Calculated maximum shift of a host atom and outward shift of the neighbours of point defects in crystals that contain cadmium

For 13 point defects in crystals that contain cadmium, we collect here the maximum shift of a host atom and outward shift of the neighbours as obtained from Stillinger-Weber calculations carried out in LAMMPS.

| crystal | crystal structure | defect | max. shift of a host atom (Å) | mean outward shift of neighbours (Å) |
|---|---|---|---|---|
| Zn3CdS4 | P3m1 | Cd-on-S antisite (site 1 of 4), cell of 32 atoms | 0.2 | 0.167 |
| CdSe | zinc blende | Cd-on-Se antisite, cell of 32 atoms | 0.2 | 0.161 |
| Cd3SeS2 | P3m1 | Cd-on-Se antisite, cell of 24 atoms | 0.2 | 0.136 |
| Zn4CdSeS4 | R3m | Cd-on-Zn antisite (site 3 of 4), cell of 30 atoms | 0.2 | 0.126 |
| CdZnS2 | P6_3mc | Cd-on-Zn antisite, cell of 32 atoms | 0.1 | 0.119 |
| ZnCdHg2Te4 | I-4 | Cd-on-Zn antisite, cell of 32 atoms | 0.1 | 0.116 |
| CdHg2Te2Se | P3m1 | Cd vacancy, cell of 23 atoms | 0.1 | 0.061 |
| Cd5TeSeS3 | R3m | Se-on-S antisite (site 2 of 3), cell of 30 atoms | 0.1 | 0.057 |
| Cd6TeS5 | P3m1 | Cd vacancy (site 3 of 6), cell of 35 atoms | 0.0 | 0.036 |
| ZnCd6S7 | Cm | Cd vacancy (site 4 of 6), cell of 27 atoms | 0.1 | 0.012 |
| ZnCd2S3 | Cmc2_1 | Cd vacancy (site 2 of 2), cell of 23 atoms | 0.1 | −0.018 |
| CdS | R3m | S vacancy, −0.75% biaxial strain in the (111) plane, cell of 31 atoms | 0.0 | −0.020 |
| ZnCd3SeS3 | Ima2 | S-on-Se antisite, cell of 32 atoms | 0.1 | −0.058 |

In most cases, a crystal with a larger maximum shift of a host atom than another also has a larger outward shift of the neighbours. Not every pair follows this pattern. Although the S-on-Se antisite in ZnCd3SeS3 has a larger maximum shift of a host atom than the Cd vacancy in Cd6TeS5, 0.1 Å versus 0.0 Å, its outward shift of the neighbours of −0.058 Å is smaller than that of the Cd vacancy in Cd6TeS5, which is 0.036 Å.